For 8 films with (110) faces, the minimum direct gap, mean nearest-neighbour distance, electron affinity and ionisation energy were calculated with rev-vdW-DF2 using VASP 6.6.1, and the results are collected in the following table.

```
crystal	crystal structure	film	minimum direct gap (eV)	mean nearest-neighbour distance (Å)	electron affinity (eV)	ionisation energy (eV)
PbSnS2(110)	–	12 Å, Pb at the surface	1.046	2.682	3.3	4.3
MgSn2PbS4(110)	–	12 Å, Mg at the surface	1.141	2.610	3.4	4.4
PbSe(110)	–	13 Å, Pb at the surface	0.850	2.909	4.1	4.9
SnSe(110)	rock salt	12.6 Å	0.485	2.816	4.2	4.6
GaSb(110)	zinc blende	10.8 Å	0.564	2.665	4.3	4.6
SnPb2Se3(110)	–	13 Å, Sn at the surface	0.805	2.881	4.4	5.1
GePb2Se3(110)	–	13 Å, Ge at the surface	0.502	2.824	4.9	5.4
CdPb2Se3(110)	–	13 Å, Cd at the surface	0.483	2.820	5.1	5.3
```

The minimum direct gap ranges from 0.483 eV for CdPb2Se3(110) to 1.141 eV for MgSn2PbS4(110). As a rule, though not without exceptions, the crystals whose minimum direct gap is larger are those whose electron affinity is smaller. Not every pair follows this rule. With 0.805 eV against 0.485 eV, SnPb2Se3(110) has a larger minimum direct gap than SnSe(110), but its electron affinity is larger: 4.4 eV compared with 4.2 eV. Although SnSe(110) and CdPb2Se3(110) are almost equal in minimum direct gap, at 0.485 eV and 0.483 eV, their electron affinity differs markedly: 4.2 eV against 5.1 eV. Averaged over the 5 crystals that contain selenium, the minimum direct gap is 0.625 eV. For the remaining crystals the mean is 0.917 eV.